Computed bulk modulus, shear modulus and volume per atom for crystals of four elements

Using PET-MAD-S 1.6 in UPET 0.3.1, we calculated the bulk modulus, shear modulus and volume per atom of 11 crystals of four elements, and the results are collected in the table below. The mean atomic mass is given by the formula of each crystal, not by the calculations.

| crystal | structure | mean atomic mass (u) | bulk modulus (GPa) | shear modulus (GPa) | volume per atom (Å³) |
|---|---|---|---|---|---|
| MgHgTeSe | R3m | 108 | 41.7 | 14.5 | 31.115 |
| YW6P4Cl4 | P-1 | 97 | 58.1 | 31.9 | 19.190 |
| ZrHf2W3N6 | P3 | 90 | 283.4 | 156.3 | 11.642 |
| W2MoSi3Ge3 | C2 | 85 | 178.6 | 135.0 | 14.089 |
| AlGaIn2S6 | R3 | 52 | 84.3 | 28.4 | 19.834 |
| Ba2SrSO6 | Fm-3m | 49 | 124.6 | 70.0 | 13.619 |
| HfTiRu2O8 | P2/m | 46 | 218.1 | 92.2 | 11.051 |
| Sn2NClF4 | Pmmm | 45 | 77.8 | 31.4 | 20.015 |
| CrWMoO9 | P2/m | 40 | 169.5 | 108.5 | 14.172 |
| ScAl4Ga3N8 | Pm | 30 | 189.9 | 101.2 | 11.253 |
| GaB3P2N2 | Amm2 | 24 | 169.9 | 72.8 | 10.414 |

A higher shear modulus tends to go with a higher bulk modulus in this table. The trend is not without exceptions. The shear modulus of YW6P4Cl4 is higher than that of AlGaIn2S6, 31.9 GPa compared with 28.4 GPa, but the bulk modulus of YW6P4Cl4 is lower: 58.1 GPa against 84.3 GPa.